Volume per atom and effective hole mass in crystals that contain phosphorus from calculations

Here, 7 crystals that contain phosphorus are listed with their volume per atom and effective hole mass. Each value was computed with PBEsol in the unnamed plane-wave code.

| crystal | structure | volume per atom (Å³) | hole mass (mₑ) |
|---|---|---|---|
| Al5Sb3P2 | R3m | 25.5 | 0.228 |
| AlIn3AsP3 | Cm | 24.6 | 0.162 |
| Al2InAsP2 | Imm2 | 22.8 | 0.250 |
| Mg2Ge2AsP3 | C2 | 22.6 | 0.241 |
| Zn2SiGeP4 | I-4 | 19.2 | 0.273 |
| B6P5N | P31m | 10.5 | 0.384 |
| B6PN5 | P31m | 6.8 | 0.663 |

The table spans values of the volume per atom from 6.8 Å³ to 25.5 Å³. The top value is found for Al5Sb3P2. The bottom value is found for B6PN5. Crystals with a larger volume per atom tend to have a smaller effective hole mass. This is a general trend and not a strict rule.

The trend does not hold for Al5Sb3P2 and AlIn3AsP3. Al5Sb3P2 has a volume per atom of 25.5 Å³, while AlIn3AsP3 has 24.6 Å³. However, Al5Sb3P2 has an effective hole mass of 0.228 mₑ, which is larger than the 0.162 mₑ of AlIn3AsP3. A mean volume per atom of 24.3 Å³ is found for the 3 crystals that contain aluminium. The remaining crystals give a mean of 14.8 Å³.